**Crystals of three elements: calculated minimum direct gaps**

This table collects revPBE+D3(BJ) results for the minimum direct gaps of 10 crystals of three elements. I performed the calculations with GPAW. The structures used here had been relaxed beforehand with PBE, a different method. The column of mean atomic masses reflects only the composition given by each formula, not the calculations.

| crystal | structure | minimum direct gap (eV) | mean atomic mass (u) |
|---|---|---|---|
| Li2AgSb | Cmcm | 0.23 | 60.9 |
| GaInN2 | P3m1 | 0.26 | 53.1 |
| MgSnAs2 | I-42d | 0.48 | 73.2 |
| ZnGeN2 | R-3m | 1.02 | 41.5 |
| AlAgTe2 | I-42d | 1.11 | 97.5 |
| AlAgSe2 | I-42d | 1.21 | 73.2 |
| KPbCl3 | cubic perovskite | 2.19 | 70.5 |
| MgGeN2 | R-3m | 2.76 | 31.2 |
| CsCdBr3 | P6_3/mmc | 3.06 | 97.0 |
| KCaCl3 | cubic perovskite | 5.34 | 37.1 |

In these data, knowing the minimum direct gap of a crystal says little about its mean atomic mass. Of all entries, KCaCl3 has the largest minimum direct gap (5.34 eV) and Li2AgSb the smallest (0.23 eV).